Calculated density and shear modulus for crystals that contain potassium

Listed are 15 crystals that contain potassium with their density and shear modulus, as calculated in SevenNet 0.13.0 with SevenNet-l3i5+D3(BJ).

| crystal | structure | density (g/cm³) | shear modulus (GPa) |
|---|---|---|---|
| K2Se | antifluorite | 2.4 | 7.2 |
| K2AgAuO4 | P-1 | 5.9 | 24.9 |
| KPH2SeO3 | Cm | 2.8 | 13.4 |
| KNa3Se2 | P-4m2 | 2.6 | 9.9 |
| Rb2KTa3B2O12 | Amm2 | 5.9 | 67.8 |
| KTaO3 | cubic perovskite | 6.9 | 116.3 |
| KAuO2 | P2_1/c | 6.9 | 21.4 |
| KPTeH2O3 | Cm | 3.2 | 11.8 |
| KNaTa2O6 | P4/mmm | 6.8 | 107.9 |
| RbK2Ta3B2O12 | Amm2 | 5.7 | 61.8 |
| KN3 | P4/mmm | 2.0 | 6.8 |
| K3NaSe2 | P-4m2 | 2.4 | 6.5 |
| KCdCClO3 | P-6m2 | 3.5 | 17.4 |
| K4TaSbO6 | P3 | 4.5 | 17.2 |
| KNaSe | half-Heusler | 2.5 | 5.8 |

In most pairs of crystals, the one with the higher shear modulus also had the higher density. Against this tendency, Rb2KTa3B2O12 had a higher shear modulus than KAuO2 (67.8 GPa and 21.4 GPa) but a lower density (5.9 g/cm³ and 6.9 g/cm³). The highest shear modulus was found for KTaO3, at 116.3 GPa. The lowest shear modulus was that of KNaSe, at 5.8 GPa.